# Computed effective electron mass and band gap for crystals of space group Pm

For 13 crystals of space group Pm, the effective electron mass and band gap were calculated with PBEsol in SIESTA 5.4.2 and are given in the table. The structures were not relaxed with the method used here but with PBE. The mean atomic mass is not a result of the calculations but follows from the formula.

```json
[
  {"crystal": "Zn4Cd4TeSe3S4", "mean atomic mass (u)": 75, "electron mass (mₑ)": 0.09, "band gap (eV)": 0.46},
  {"crystal": "Hf2GeN4", "mean atomic mass (u)": 69, "electron mass (mₑ)": 0.40, "band gap (eV)": 1.24},
  {"crystal": "Zn7CdTeSe3S4", "mean atomic mass (u)": 66, "electron mass (mₑ)": 0.11, "band gap (eV)": 0.68},
  {"crystal": "AlGa5As3P3", "mean atomic mass (u)": 58, "electron mass (mₑ)": 0.07, "band gap (eV)": 1.03},
  {"crystal": "HfSi3Pb2N8", "mean atomic mass (u)": 56, "electron mass (mₑ)": 0.38, "band gap (eV)": 0.48},
  {"crystal": "Y3Al3InSbN8", "mean atomic mass (u)": 44, "electron mass (mₑ)": 0.67, "band gap (eV)": 1.37},
  {"crystal": "ZrAsPS6", "mean atomic mass (u)": 43, "electron mass (mₑ)": 0.71, "band gap (eV)": 1.10},
  {"crystal": "Y3Al3In2N8", "mean atomic mass (u)": 43, "electron mass (mₑ)": 0.21, "band gap (eV)": 0.92},
  {"crystal": "ZrHfSi2Ge2N8", "mean atomic mass (u)": 42, "electron mass (mₑ)": 0.39, "band gap (eV)": 1.91},
  {"crystal": "Al3In2As3N8", "mean atomic mass (u)": 40, "electron mass (mₑ)": 0.43, "band gap (eV)": 0.68},
  {"crystal": "LaYAl2O6", "mean atomic mass (u)": 38, "electron mass (mₑ)": 0.48, "band gap (eV)": 2.07},
  {"crystal": "Sc3Al3In2N8", "mean atomic mass (u)": 35, "electron mass (mₑ)": 0.28, "band gap (eV)": 1.78},
  {"crystal": "Sc4Ga3BN8", "mean atomic mass (u)": 32, "electron mass (mₑ)": 0.33, "band gap (eV)": 1.99}
]
```

Most crystals with a higher mean atomic mass show a smaller band gap. Compared with Al3In2As3N8, Hf2GeN4 goes against the tendency. Its mean atomic mass is higher (69 u against 40 u), but its band gap is larger (1.24 eV against 0.68 eV). Of all entries, LaYAl2O6 has the largest band gap (2.07 eV) and Zn4Cd4TeSe3S4 the smallest band gap (0.46 eV).